## Defect formation energy, outward shift of the neighbours and maximum shift of a host atom for a set of point defects in crystals that contain hafnium

This table contains calculated values of defect formation energy, outward shift of the neighbours and maximum shift of a host atom for 16 point defects in crystals that contain hafnium. All calculations were done in VASP 6.6.1 using PBEsol.

```
crystal,crystal structure,defect,defect formation energy (eV),mean outward shift of neighbours (Å),max. shift of a host atom (Å)
HfTi2GeO8,Cmm2,"O vacancy (site 1 of 4), cell of 23 atoms",3.965,0.09,0.35
Zr4HfTiSi4,P4/m,"Ti-on-Zr antisite, cell of 30 atoms",0.496,-0.05,0.07
HfZn2GeO6,R3,"Ge-on-Zn antisite (site 1 of 2), cell of 40 atoms",2.066,0.21,0.21
ZrHf5N6,P2/m,"Hf vacancy (site 1 of 3), cell of 23 atoms",2.854,0.09,0.10
Hf3N4,I-43d,"N vacancy, cell of 27 atoms",3.452,0.00,0.11
HfTaSi2,R-3m,"Si vacancy, cell of 27 atoms",1.804,0.01,0.05
HfTiGe2O8,Immm,"Ge vacancy, cell of 35 atoms",11.140,0.21,0.49
HfWC,P3m1,"W vacancy, cell of 26 atoms",4.289,0.06,0.07
HfSiO4,I4_1/amd,"Si-on-Hf antisite, cell of 36 atoms",7.011,-0.04,0.40
Hf9Re4O3,P6_3/mmc,"Hf-on-Re antisite (next to 6 Hf and 6 Re), cell of 32 atoms",0.331,0.03,0.04
ZrHf2TiO8,I-42m,"O vacancy (4-fold site), cell of 23 atoms",5.700,-0.15,0.23
HfTiN2,P4/mmm,"Hf vacancy, cell of 31 atoms",3.755,0.02,0.10
Zr2HfMoB8,Pmmm,"Mo-on-Zr antisite (site 1 of 2), cell of 24 atoms",2.331,-0.03,0.07
Hf2Ti2CN3,R-3m,"Ti-on-Hf antisite, cell of 32 atoms",0.137,-0.03,0.04
HfO2,P4_2/nmc,"O vacancy, +3% biaxial strain in the (001) plane, cell of 23 atoms",6.422,-0.04,0.08
Hf3TiO8,P-43m,"O vacancy (3-fold site), cell of 23 atoms",6.153,-0.01,0.12
```

- For most crystals in the table, a higher defect formation energy corresponds to a larger maximum shift of a host atom.
- One exception is the W vacancy in HfWC. Its defect formation energy is higher than that of the Ge-on-Zn antisite in HfZn2GeO6 (4.289 eV against 2.066 eV), but its maximum shift of a host atom, 0.07 Å, is smaller than that of the Ge-on-Zn antisite in HfZn2GeO6, 0.21 Å.
- The mean maximum shift of a host atom is 0.35 Å for the 3 crystals that contain germanium and 0.11 Å for all other crystals in the table.

Only neutral defects are considered, with energies given for exchange of atoms with the pure elements.